Crystals of space group P2/m: density of states near the Fermi level, maximum atomic spin moment and degree of spin polarisation near the Fermi level

Calculations with r2SCAN in the unnamed plane-wave code gave the density of states near the Fermi level, maximum atomic spin moment and degree of spin polarisation near the Fermi level of 6 crystals of space group P2/m, which are listed here. The geometries used here had been relaxed with PBEsol. The column of mean atomic mass follows from composition alone.

| crystal | DOS within 0.2 eV of the Fermi level (states/eV per atom) | mean atomic mass (u) | max. spin moment of an atom (μB) | degree of spin polarisation (%) |
|---|---|---|---|---|
| AlCo3Ni4 | 0.88 | 55 | 1.841 | 63.2 |
| FeNiP4 | 0.14 | 40 | 0.713 | 16.3 |
| CoCu | 0.54 | 61 | 1.915 | 49.6 |
| Co8PdRu | 0.79 | 68 | 2.034 | 54.1 |
| Cr3MoAs4 | 0.52 | 69 | 2.834 | 27.3 |
| Cr3FeAs4 | 0.44 | 64 | 2.694 | 27.8 |

The highest density of states near the Fermi level in the table belongs to AlCo3Ni4, at 0.88 states/eV per atom. The lowest density of states near the Fermi level belongs to FeNiP4, at 0.14 states/eV per atom. As a rule, though with exceptions, the crystals with a higher degree of spin polarisation near the Fermi level also have a higher density of states near the Fermi level.

Cr3FeAs4 and Cr3MoAs4 run against this tendency: Cr3FeAs4 has the higher degree of spin polarisation near the Fermi level (27.8 % against 27.3 %), yet its density of states near the Fermi level is lower (0.44 states/eV per atom against 0.52 states/eV per atom). The mean density of states near the Fermi level is 0.74 states/eV per atom among the 3 crystals that contain cobalt and 0.37 states/eV per atom among the others.